Table of mean nearest-neighbour distance and density for crystals of space group C222

This table holds calculated values, not measured ones: the mean nearest-neighbour distance and density of 11 crystals of space group C222, obtained with PBE in CP2K. Unlike the other columns, the mean atomic mass follows from the formula alone.

```
crystal         mean nearest-neighbour distance (Å)  density (g/cm³)  mean atomic mass (u)
MgAuPb8                                       3.027             9.97                 187.9
Sn2Te6C                                       2.518             4.07                 112.8
Sc3Ge2SbTe4Se4                                2.821             5.22                  87.7
Sn2Se6C                                       2.282             3.73                  80.4
TiV2WGe8                                      2.602             8.11                  76.2
Al8NiAgIr2                                    2.555             6.66                  63.9
ZrHf2NbO8                                     2.049             6.63                  55.8
WGe2O6                                        1.790             3.85                  47.2
ZrNb3O8                                       2.036             5.36                  41.5
HfTi2NbO8                                     1.996             5.35                  41.3
Ti2SnO6                                       1.832             2.67                  34.5
```

On the whole, the mean atomic mass is higher where the mean nearest-neighbour distance is larger, though not in every case. TiV2WGe8 and Sn2Te6C go against this: with 2.602 Å against 2.518 Å, TiV2WGe8 has the larger mean nearest-neighbour distance, while its mean atomic mass (76.2 u) is lower than that of Sn2Te6C (112.8 u). Comparing Al8NiAgIr2 with Sn2Se6C gives another exception. With 2.555 Å against 2.282 Å, the mean nearest-neighbour distance of Al8NiAgIr2 is larger, whereas its mean atomic mass is lower: 63.9 u against 80.4 u. I find the largest mean nearest-neighbour distance for MgAuPb8, 3.027 Å, and the smallest for WGe2O6, 1.790 Å.